Computed density of states near the Fermi level and work function of selected films with (10-10) faces that contain molybdenum

For 7 films with (10-10) faces that contain molybdenum, the density of states near the Fermi level and work function were calculated with r2SCAN using VASP 6.6.1, and the results are collected in the table below. Each crystal structure was first relaxed with PBEsol, and the calculations were then performed on the relaxed structures.

```json
[
  {"crystal": "Nb3MoN4(10-10)", "crystal structure": "–", "film": "10 Å, Mo at the surface", "DOS within 0.2 eV of the Fermi level (states/eV per atom)": 0.25, "work function (eV)": 3.8},
  {"crystal": "Al5Mo(10-10)", "crystal structure": "P6_322", "film": "12.7 Å", "DOS within 0.2 eV of the Fermi level (states/eV per atom)": 0.34, "work function (eV)": 4.1},
  {"crystal": "TaMoN2(10-10)", "crystal structure": "P-3m1", "film": "9.9 Å", "DOS within 0.2 eV of the Fermi level (states/eV per atom)": 0.37, "work function (eV)": 4.2},
  {"crystal": "VMoN2(10-10)", "crystal structure": "P-3m1", "film": "4.8 Å", "DOS within 0.2 eV of the Fermi level (states/eV per atom)": 0.47, "work function (eV)": 4.6},
  {"crystal": "TiMoN2(10-10)", "crystal structure": "P-3m1", "film": "7.4 Å", "DOS within 0.2 eV of the Fermi level (states/eV per atom)": 0.57, "work function (eV)": 4.2},
  {"crystal": "WMo2(10-10)", "crystal structure": "CdI2 type", "film": "15.4 Å", "DOS within 0.2 eV of the Fermi level (states/eV per atom)": 0.58, "work function (eV)": 4.1},
  {"crystal": "NbMo2(10-10)", "crystal structure": "–", "film": "12 Å, Mo at the surface", "DOS within 0.2 eV of the Fermi level (states/eV per atom)": 0.66, "work function (eV)": 3.9}
]
```

At the top of the range for density of states near the Fermi level is NbMo2(10-10), with 0.66 states/eV per atom. At the bottom is Nb3MoN4(10-10), with 0.25 states/eV per atom. For this set of crystals, the work function neither rises nor falls consistently with the density of states near the Fermi level.